## Calculated mean nearest-neighbour distance and surface energy for films with (110) faces

Below are the mean nearest-neighbour distance and surface energy of 8 films with (110) faces. Each value comes from a PBE calculation carried out in VASP.

```
crystal        crystal structure    film  mean nearest-neighbour distance (Å)  surface energy (J/m²)
CuSn4(110)                  Ccce   8.5 Å                                2.702                   0.40
AlInSbAs(110)             P222_1   8.8 Å                                2.586                   0.42
PdBiSb(110)                  P-1   9.4 Å                                2.733                   0.48
ZnSiP2(110)                I-42d   5.7 Å                                2.246                   0.84
ZnNi(110)                 P4/mmm   9.6 Å                                2.492                   1.57
NiMoSi(110)         half-Heusler   7.9 Å                                2.384                   1.70
HfNiSn(110)         half-Heusler  10.8 Å                                2.589                   1.89
W4Mo(110)                   C2/m  12.7 Å                                2.660                   3.49
```

In this table, the surface energy and the mean nearest-neighbour distance show no clear relation to each other. The mean nearest-neighbour distance ranges from 2.246 Å for ZnSiP2(110) up to 2.733 Å for PdBiSb(110).